Calculations with r2SCAN in the unnamed code gave the density, shear modulus and lattice parameter c listed here for 10 crystals with the wurtzite structure.

\begin{tabular}{lrrr}
\hline
crystal & density (g/cm³) & shear modulus (GPa) & c (Å) \\
\hline
InSb & 5.6 & 22 & 7.611 \\
CdSe & 5.5 & 15 & 7.078 \\
HgS & 7.4 & 15 & 6.842 \\
ZnSe & 5.3 & 29 & 6.573 \\
PaN & 11.0 & 42 & 6.537 \\
WN & 14.1 & 68 & 6.421 \\
SnC & 6.8 & 95 & 5.836 \\
InN & 6.9 & 57 & 5.722 \\
GaN & 6.1 & 114 & 5.184 \\
AlN & 3.3 & 133 & 4.978 \\
\hline
\end{tabular}

Of all entries, WN has the highest density (14.1 g/cm³) and AlN the lowest (3.3 g/cm³). The density and the shear modulus show no clear relation in this table. The series AlN 3.3 g/cm³, GaN 6.1 g/cm³, InN 6.9 g/cm³ shows the density rising at every step down the group.